Using UPET at the PET-OMat-S level, we obtained the defect formation energy, maximum shift of a host atom and outward shift of the neighbours of 14 point defects in crystals that contain silicon, as listed below.

| crystal | crystal structure | defect | defect formation energy (eV) | max. shift of a host atom (Å) | mean outward shift of neighbours (Å) |
|---|---|---|---|---|---|
| SiGe | Cmc2_1 | Ge-on-Si antisite, +2.4% biaxial strain in the (10-10) plane, cell of 32 atoms | 0.00 | 0.05 | 0.047 |
| ZrSiS | P4/nmm | Si vacancy, cell of 23 atoms | 2.11 | 0.05 | −0.009 |
| TaWSi4 | Cmmm | Si vacancy (next to 5 Si, 3 Ta and 2 W), cell of 35 atoms | 2.57 | 0.06 | −0.003 |
| V2Co3Si4 | P-3m1 | Co vacancy (next to 8 Si), cell of 35 atoms | 2.49 | 0.08 | −0.033 |
| Si4GeC3 | P-43m | Ge-on-Si antisite, cell of 32 atoms | 0.80 | 0.08 | 0.080 |
| Si2GeN4 | P2_1/m | Si-on-Ge antisite, cell of 28 atoms | −2.43 | 0.09 | −0.081 |
| Ti2SiGe | Pmmm | Si vacancy, cell of 31 atoms | 1.78 | 0.13 | −0.019 |
| TaSi2 | P6_222 | Si vacancy (site 1 of 2), cell of 26 atoms | 1.78 | 0.13 | −0.026 |
| Al2Si | CdI2 type | Al-on-Si antisite, cell of 27 atoms | −0.13 | 0.14 | −0.034 |
| TiSi2 | Cmcm | Ti vacancy, cell of 29 atoms | 1.30 | 0.17 | −0.091 |
| Ti4Si3Ge | Fmmm | Ti vacancy (site 2 of 2), cell of 31 atoms | 1.59 | 0.18 | −0.022 |
| ZrNiRuSi2 | I-4m2 | Si vacancy, cell of 24 atoms | 2.86 | 0.35 | −0.199 |
| SiO2 | C2 | O vacancy (site 3 of 5), cell of 23 atoms | 1.35 | 0.38 | −0.212 |
| Si7Ge3 | Cm | Ge vacancy (site 2 of 3), cell of 29 atoms | 3.04 | 0.41 | −0.350 |

Across the table, maximum shift of a host atom and outward shift of the neighbours broadly move in opposite directions. Exceptions do occur. The Ti vacancy in Ti4Si3Ge has a larger maximum shift of a host atom than the Si-on-Ge antisite in Si2GeN4 (0.18 Å against 0.09 Å), yet its outward shift of the neighbours is larger (−0.022 Å against −0.081 Å).

Here, the defects carry no charge, and the energies refer to exchange of atoms with the pure elements.